The band gaps of crystals of four elements from calculations

We use CP2K 2026.2 with PBEsol to calculate the band gaps of 10 crystals of four elements. The table shows the results. The formula of each crystal fixes its mean atomic mass, so this column is not a result of the calculations.

| crystal | structure | band gap (eV) | mean atomic mass (u) |
|---|---|---|---|
| HgSnPb2Te4 | P4/mmm | 0.00 | 155.5 |
| ZnAg2SnTe4 | I-42m | 0.00 | 113.8 |
| PdPt5SiGe2 | Amm2 | 0.00 | 139.5 |
| TaRuCN | P3m1 | 0.00 | 77.0 |
| SrLi2Ta2S7 | I4/mmm | 0.00 | 57.3 |
| LaAgSO | I-4m2 | 0.25 | 73.7 |
| Ba2CuBrO2 | R-3m | 2.26 | 75.0 |
| KLaZr2O6 | Amm2 | 3.14 | 45.6 |
| ZrHf2TiO8 | P-42m | 3.42 | 52.0 |
| LaLuAl2O6 | R32 | 4.99 | 46.4 |

As a rule, the table shows a smaller band gap for crystals whose mean atomic mass is higher. The trend breaks for Ba2CuBrO2 and SrLi2Ta2S7. Although the mean atomic mass of Ba2CuBrO2 is higher (75.0 u, compared with 57.3 u for SrLi2Ta2S7), the band gap of Ba2CuBrO2 is larger (2.26 eV, compared with 0.00 eV). Taking the 5 crystals that contain oxygen as one group, we obtain a mean band gap of 2.81 eV. The other crystals give 0.00 eV.